The table below lists the maximum atomic spin moment and maximum gap near the Fermi level of 7 selenium-doped crystals, all calculated with HSE06 in VASP. All structures had first been relaxed using PBEsol, and these calculations start from the relaxed geometries.

\begin{tabular}{lrrrr}
\hline
crystal & crystal structure & defect & max. spin moment of an atom (μB) & max. gap near the Fermi level (eV) \\
\hline
CaF2 & fluorite & Se-doped, cell of 24 atoms & 0.523 & 4.859 \\
CsBr & CsCl type & Se-doped, cell of 32 atoms & 0.509 & 3.265 \\
CsCl & rock salt & Se-doped, cell of 32 atoms & 0.513 & 3.084 \\
MnS & R-3m & Se-doped, cell of 28 atoms & 4.387 & 2.559 \\
NaAgBr2 & R-3m & Se-doped, cell of 28 atoms & 0.317 & 2.336 \\
Si2GeN4 & Pm & Se-doped, cell of 28 atoms & 0.091 & 1.724 \\
K4ZnP2 & R-3m & Se-doped, cell of 28 atoms & 0.017 & 1.075 \\
\hline
\end{tabular}

The maximum atomic spin moment ranges from 0.017 μB for Se-doped K4ZnP2 to 4.387 μB for Se-doped MnS. As a rule, though not without exceptions, the crystals whose maximum gap near the Fermi level is larger are also those whose maximum atomic spin moment is larger. A case that does not fit is that of Se-doped CsBr and Se-doped MnS. The maximum gap near the Fermi level is 3.265 eV for Se-doped CsBr and 2.559 eV for Se-doped MnS, and the maximum atomic spin moment is 0.509 μB and 4.387 μB, so the crystal with the larger maximum gap near the Fermi level here has the smaller maximum atomic spin moment.